**Calculated minimum optical phonon frequency, Young's modulus and transverse speed of sound of crystals that contain magnesium**

The values in this table come from MACE-MPA-0 calculations in MACE and cover the minimum optical phonon frequency, Young's modulus and transverse speed of sound of 8 crystals that contain magnesium.

| crystal | structure | min. optical phonon at Γ (cm⁻¹) | Young's modulus (GPa) | transverse speed of sound (km/s) |
|---|---|---|---|---|
| MgHgSe2 | P3m1 | 40.7 | 40.2 | 1.656 |
| Sr2MgPd2 | C2/c | 60.0 | 50.4 | 1.944 |
| Mg7Ta | Fm-3m | 87.7 | 63.4 | 2.660 |
| Mg6ZnGeSe8 | C2/m | 38.0 | 95.9 | 2.921 |
| Mg3AlGaO6 | R3m | 77.9 | 115.7 | 3.446 |
| Mg2NbGeO6 | R3 | 140.2 | 171.0 | 3.737 |
| Mg4Ta2O9 | P3c1 | 63.4 | 206.7 | 3.687 |
| Mg6MnO8 | Fm-3m | 175.4 | 224.1 | 5.083 |

Mg6ZnGeSe8 marks the lower end of the minimum optical phonon frequency values with 38.0 cm⁻¹, and Mg6MnO8 the upper end with 175.4 cm⁻¹. The table shows a tendency for the transverse speed of sound to increase along with the minimum optical phonon frequency. Sr2MgPd2 departs from this tendency: its minimum optical phonon frequency is higher than that of Mg6ZnGeSe8 (60.0 cm⁻¹ against 38.0 cm⁻¹), yet its transverse speed of sound is lower (1.944 km/s against 2.921 km/s). Among the 4 crystals that contain oxygen, the mean minimum optical phonon frequency is 114.2 cm⁻¹, against 56.6 cm⁻¹ for all other entries.